In this example we consider 6 crystals that contain cadmium. For each of them the density, density of states near the Fermi level and volume per atom were calculated at the PBE+D4 level using CP2K, and the results are collected in the following table.

| crystal | structure | density (g/cm³) | DOS within 0.2 eV of the Fermi level (states/eV per atom) | volume per atom (Å³) |
|---|---|---|---|---|
| CdTe | rock salt | 7.17 | 0.430 | 27.8 |
| InCdTeSe | P4/mmm | 6.86 | 0.227 | 26.3 |
| In2Cd | I4/mmm | 7.47 | 0.426 | 25.3 |
| CdHg2 | I4/mmm | 12.20 | 0.306 | 23.3 |
| CdAu | CsCl type | 13.79 | 0.248 | 18.6 |
| CdAg2 | I4/mmm | 10.08 | 0.271 | 18.0 |

In most cases, a crystal whose density is higher has a volume per atom that is smaller. Not every crystal fits this picture. For CdTe the density is 7.17 g/cm³, which is higher than the 6.86 g/cm³ of InCdTeSe, but for InCdTeSe the volume per atom is 26.3 Å³, and that of CdTe, 27.8 Å³, is larger. The comparison of CdTe and InCdTeSe shows that a larger volume per atom does not always mean a lower density. The mean atomic mass of CdTe is 120.0 u, while that of InCdTeSe is 108.5 u. Dividing mass by volume per atom, we find that the heavier atoms of CdTe give it the higher density.